**Calculated ionisation energy, minimum direct gap and electron affinity of films that contain oxygen**

Listed here are 7 films that contain oxygen together with their ionisation energy, minimum direct gap and electron affinity, each calculated with PBE+D3(BJ) in Quantum ESPRESSO 7.5. All calculations start from geometries relaxed with PBE.

| crystal | crystal structure | film | ionisation energy (eV) | minimum direct gap (eV) | electron affinity (eV) |
|---|---|---|---|---|---|
| CsRbO(11-20) | – | 8 Å, Rb at the surface | 1.829 | 0.40 | 1.457 |
| CdO(110) | zinc blende | 10.9 Å | 5.668 | 0.47 | 5.202 |
| GeSnO4(010) | Pmn2_1 | 9.3 Å | 8.035 | 1.46 | 6.578 |
| GeO2(001) | P4_12_12 | 9.1 Å | 8.063 | 1.92 | 6.141 |
| MgO(110) | rock salt | 10.5 Å | 4.659 | 2.06 | 2.603 |
| LaClO(100) | P4/nmm | 6.2 Å | 5.446 | 4.09 | 1.633 |
| Al2O3(0001) | R-3c | 6.6 Å | 6.849 | 4.89 | 1.966 |

GeSnO4(010) shows the largest electron affinity, 6.578 eV, whereas CsRbO(11-20) shows the smallest, 1.457 eV. On the whole, the electron affinity is larger where the ionisation energy is higher, though the tendency is not strict. Comparing GeO2(001) with GeSnO4(010) gives a counterexample. The ionisation energy is higher for GeO2(001) (8.063 eV against 8.035 eV), while the electron affinity is smaller (6.141 eV against 6.578 eV).